# Computed elastic constant C12, volume per atom and Poisson's ratio of crystals of space group P3m1

The following table holds the elastic constant C12, volume per atom and Poisson's ratio of 7 crystals of space group P3m1. All values come from calculations with optB88-vdW in CP2K.

```
crystal   C12 (GPa)  volume per atom (Å³)  Poisson's ratio
TaVMo        172.52                  15.8           0.3616
Ge3I5Br       12.85                  36.5           0.2906
GeSeS         40.86                  22.1           0.2857
AlInAsP       42.14                  25.0           0.2726
Sn3Se5S       27.09                  26.8           0.2677
Al2PN         68.17                  15.3           0.2574
WMoSe2S2      49.40                  19.7           0.2349
```

The volume per atom and the elastic constant C12 tend to run in opposite directions: where the volume per atom is larger, the elastic constant C12 is usually lower. A comparison of TaVMo and Al2PN runs against this tendency. TaVMo has the larger volume per atom of the two (15.8 Å³ against 15.3 Å³), while its elastic constant C12 (172.52 GPa) is higher than that of Al2PN (68.17 GPa). Among the crystals, Ge3I5Br reaches the largest volume per atom with 36.5 Å³, while Al2PN shows the smallest volume per atom with 15.3 Å³.